**Minimum direct gaps across crystals that contain oxygen**

We calculate the minimum direct gaps of 16 crystals that contain oxygen with PBE+D3(BJ) in CP2K and collect the values in the table below. The mean atomic mass is not a result of the calculations but follows from the formula.

```
crystal             minimum direct gap (eV)  mean atomic mass (u)
Bi2S2O (P4/nmm)                       0.873                  99.6
SnO (Cmc2_1)                          1.514                  67.4
K3AuO (Pm-3m)                         0.522                  66.1
KBiO3 (R-3c)                          0.194                  59.2
ZnSnO2 (P4mm)                         1.807                  54.0
KNa2AuO2 (I4mm)                       2.353                  52.3
SrSnO3 (Imma)                         1.563                  50.9
SiPbO4 (I4_1md)                       0.374                  49.9
NaLaO2 (R-3m)                         4.371                  48.5
K3BrO (Pm-3m)                         0.903                  42.6
As2O3 (Fdd2)                          3.240                  39.6
AlGa2InO6 (R3)                        2.498                  37.7
GeO2 (P3_121)                         3.378                  34.9
Na6BrClO2 (P4/mmm)                    2.086                  28.5
Mg2SiO4 (spinel)                      4.903                  20.1
NaBH4O4 (P2_1/c)                      5.104                  10.2
```

Crystals with a higher mean atomic mass mostly have a smaller minimum direct gap. Compare NaLaO2 with Na6BrClO2: NaLaO2 has the higher mean atomic mass (48.5 u versus 28.5 u) but the larger minimum direct gap (4.371 eV versus 2.086 eV). A further counterexample comes from SnO and SiPbO4. The mean atomic mass of SnO (67.4 u) exceeds that of SiPbO4 (49.9 u), yet SnO has a minimum direct gap of 1.514 eV, which is larger than the 0.374 eV of SiPbO4.